Here we collect calculated values of the gap between filled and empty levels and maximum atomic spin moment for 11 point defects in crystals that contain fluorine. Every value comes from r2SCAN calculations run in GPAW. Structural relaxation was carried out earlier with PBEsol and not repeated for these calculations.

| crystal | crystal structure | defect | gap between filled and empty levels (eV) | max. spin moment of an atom (μB) |
|---|---|---|---|---|
| NaF | rock salt | H interstitial, cell of 33 atoms | 3.52 | 0.26 |
| BaF2 | fluorite | Li interstitial, cell of 25 atoms | 0.65 | 0.03 |
| LiF | rock salt | Cd-doped, cell of 32 atoms | 0.30 | 0.26 |
| CdSnF6 | R-3 | Cd-on-Sn antisite, +1.2% biaxial strain in the (0001) plane, cell of 32 atoms | 0.30 | 0.31 |
| Mg3FeF8 | Cmmm | F vacancy (site 3 of 3), cell of 23 atoms | 0.08 | 3.62 |
| FeOF | Pmn2_1 | O vacancy, cell of 23 atoms | 0.04 | 3.93 |
| LiNbF6 | R-3 | Cu interstitial, −2% biaxial strain in the (0001) plane, cell of 33 atoms | 0.02 | 0.22 |
| CaHF | half-Heusler | La-doped, cell of 24 atoms | 0.00 | 0.14 |
| Cs2MnF6 | Fm-3m | Cs vacancy, cell of 35 atoms | 0.00 | 2.61 |
| AlF3 | ReO3 type | F interstitial, cell of 33 atoms | 0.00 | 0.61 |
| AlTlF4 | I4/mcm | Tl vacancy, cell of 23 atoms | 0.00 | 0.22 |

Sorting the crystals by gap between filled and empty levels does not bring any clear order to the maximum atomic spin moment.